**Films with (110) faces: calculated surface energy and work function**

For 9 films with (110) faces, the table reports surface energy and work function. All entries come from PBEsol calculations run in CP2K 2026.2.

| crystal | crystal structure | film | surface energy (J/m²) | work function (eV) |
|---|---|---|---|---|
| IrGeP(110) | Pmn2_1 | 10.1 Å | 1.490 | 5.0 |
| TiTa2W2C5(110) | I4/mmm | 6.6 Å | 1.767 | 3.9 |
| MnZn(110) | CsCl type | 4.2 Å | 1.785 | 4.4 |
| TiTaSi2Ge2(110) | F222 | 6.3 Å | 1.962 | 4.8 |
| NbFeSb(110) | half-Heusler | 10.4 Å | 2.154 | 4.2 |
| Pt(110) | fcc | 15.2 Å | 2.424 | 5.5 |
| WSi2(110) | I4/mmm | 6.8 Å | 2.544 | 4.5 |
| SrB6(110) | Pm-3m | 8.8 Å | 3.056 | 5.1 |
| NbC(110) | rock salt | 11.0 Å | 3.343 | 4.1 |

Between surface energy and work function, the table shows no evident link. Pt(110) has the largest work function in the table, at 5.5 eV, and TiTa2W2C5(110) the smallest, at 3.9 eV.